### Table of Poisson's ratio and linear thermal expansion coefficient at 300 K for crystals that contain tellurium

Below are 15 crystals that contain tellurium. Their Poisson's ratio and linear thermal expansion coefficient at 300 K were computed at the PET-OMAD-S level with UPET 0.3.1.

| crystal | structure | Poisson's ratio | linear thermal expansion at 300 K (×10⁻⁶/K) |
|---|---|---|---|
| Te5Se | P1 | 0.305 | 2 |
| MgCd3Te4 | Cm | 0.355 | 4 |
| In2CuAgTe4 | I-4 | 0.345 | 5 |
| Cd4Te3S | P-43m | 0.369 | 5 |
| Cd2TeSe | R3m | 0.360 | 5 |
| Zn3BeTe4 | P-43m | 0.277 | 7 |
| MgZn2TeSe2 | P3m1 | 0.334 | 7 |
| Be2TeSe | P-4m2 | 0.238 | 8 |
| AgInTe2 | I-42d | 0.323 | 11 |
| Sr4TeS3 | Pm-3m | 0.243 | 17 |
| Ca3PbTe4 | Pm-3m | 0.257 | 18 |
| K3La2YTe6 | C2/m | 0.286 | 19 |
| Pb3TeSe2 | P-3m1 | 0.272 | 24 |
| K4Li4Te3S | I4mm | 0.222 | 28 |
| K8TeSe3 | Pm-3m | 0.291 | 36 |

Of all the crystals, Cd4Te3S has the highest Poisson's ratio, with 0.369. At the other end stands K4Li4Te3S, with 0.222. The Poisson's ratio and the linear thermal expansion coefficient at 300 K are roughly opposed here. A higher Poisson's ratio generally comes with a smaller linear thermal expansion coefficient at 300 K. K8TeSe3 and Be2TeSe run against this tendency. Although K8TeSe3 has the higher Poisson's ratio (0.291, compared with 0.238 for Be2TeSe), its linear thermal expansion coefficient at 300 K of 36 ×10⁻⁶/K is larger than the 8 ×10⁻⁶/K of Be2TeSe. Next, compare In2CuAgTe4 with Te5Se. This comparison also goes against the tendency. The Poisson's ratio is 0.345 for In2CuAgTe4 and 0.305 for Te5Se, so the Poisson's ratio of In2CuAgTe4 is higher. The linear thermal expansion coefficient at 300 K is 5 ×10⁻⁶/K for In2CuAgTe4 and 2 ×10⁻⁶/K for Te5Se. Thus the linear thermal expansion coefficient at 300 K of In2CuAgTe4 is larger than that of Te5Se. Take K3La2YTe6 (Poisson's ratio 0.286) and K8TeSe3 (Poisson's ratio 0.291). These values are close. The linear thermal expansion coefficients at 300 K, 19 ×10⁻⁶/K and 36 ×10⁻⁶/K, are not.